**Mean nearest-neighbour distance, surface energy and work function of films that contain barium**

The table holds calculated mean nearest-neighbour distance, surface energy and work function. It covers 8 films that contain barium. The calculations used PBEsol in GPAW 26.7.0.

| crystal | crystal structure | film | mean nearest-neighbour distance (Å) | surface energy (J/m²) | work function (eV) |
|---|---|---|---|---|---|
| Ba2Ni5Ge4(100) | C2/m | 5.4 Å | 2.46 | 1.11 | 3.1 |
| BaAl4(100) | I4/mmm | 18.1 Å | 2.83 | 0.87 | 3.5 |
| BaAgAs(11-20) | P6_3/mmc | 6.8 Å | 2.79 | 0.85 | 3.7 |
| BaTaS3(10-10) | P6_3/mmc | 11.7 Å | 2.61 | 0.29 | 3.0 |
| BaGe5(110) | Imma | 8.4 Å | 2.68 | 0.69 | 4.0 |
| BaRh2AsP(100) | I4mm | 4.0 Å | 2.47 | 1.13 | 4.4 |
| BaSi(001) | Cmcm | 4.1 Å | 2.81 | 0.63 | 2.2 |
| BaZrPI(11-20) | R3m | 4.1 Å | 2.75 | 0.67 | 2.5 |

The surface energy is highest for BaRh2AsP(100), 1.13 J/m², and lowest for BaTaS3(10-10), 0.29 J/m². The surface energy and the work function tend to rise together. A higher surface energy usually comes with a larger work function. An exception: Ba2Ni5Ge4(100) has a higher surface energy than BaGe5(110) (1.11 J/m² against 0.69 J/m²). Its work function is smaller all the same (3.1 eV against 4.0 eV). Same surface energy, nearly: 1.11 J/m² for Ba2Ni5Ge4(100), 1.13 J/m² for BaRh2AsP(100). The work function, however, is 3.1 eV and 4.4 eV.